I calculated the Poisson's ratio, transverse speed of sound and formation energy of 13 crystals that contain nitrogen with PET-OMAD-S. The program used was UPET 0.3.1. The results are collected in the table.

| crystal | structure | Poisson's ratio | transverse speed of sound (km/s) | formation energy (eV/atom) |
|---|---|---|---|---|
| Zr3TiN4 | Pm-3m | 0.263 | 4.409 | -1.92 |
| AlSnBrN2 | I-4m2 | 0.281 | 3.334 | -0.23 |
| ScAlGa4N6 | P3m1 | 0.302 | 3.922 | -0.91 |
| Ga3InAsN3 | P3m1 | 0.322 | 2.781 | -0.17 |
| Sc4AlInN6 | Cm | 0.235 | 5.059 | -1.53 |
| Al5GaAs2N4 | P3m1 | 0.323 | 3.472 | -0.66 |
| ZrHfN2 | Pmmn | 0.237 | 3.743 | -1.93 |
| NaSnN | P6_3mc | 0.210 | 2.860 | -0.17 |
| Zr2Hf2CN3 | Cm | 0.242 | 3.796 | -1.76 |
| Pt2AsN3 | P2_1 | 0.281 | 2.487 | 0.33 |
| Y2GaN3 | Cm | 0.363 | 2.703 | -1.19 |
| Sc3Ta3AlGaN2 | Amm2 | 0.279 | 2.873 | -0.91 |
| AlIn7N8 | Pm | 0.324 | 2.886 | -0.17 |

The transverse speed of sound ranges from 2.487 km/s for Pt2AsN3 to 5.059 km/s for Sc4AlInN6. The columns for transverse speed of sound and formation energy show a trend. The formation energy mostly decreases as the transverse speed of sound increases.

Comparing AlSnBrN2 and Y2GaN3 shows an exception. The transverse speed of sound is higher for AlSnBrN2 (3.334 km/s) than for Y2GaN3 (2.703 km/s). The formation energy, however, is higher for AlSnBrN2 (-0.23 eV/atom) than for Y2GaN3 (-1.19 eV/atom). The tendency also fails for Sc4AlInN6 and ZrHfN2. Sc4AlInN6 has a transverse speed of sound of 5.059 km/s, while ZrHfN2 has 3.743 km/s. So Sc4AlInN6 has the higher transverse speed of sound. Its formation energy is higher, though, with -1.53 eV/atom against -1.93 eV/atom for ZrHfN2. The 3 crystals that contain zirconium have a mean transverse speed of sound of 3.983 km/s. The other crystals have a mean transverse speed of sound of 3.238 km/s.

We should keep one limit in mind. These calculations cannot tell whether each crystal can actually be made. Some are only known on paper.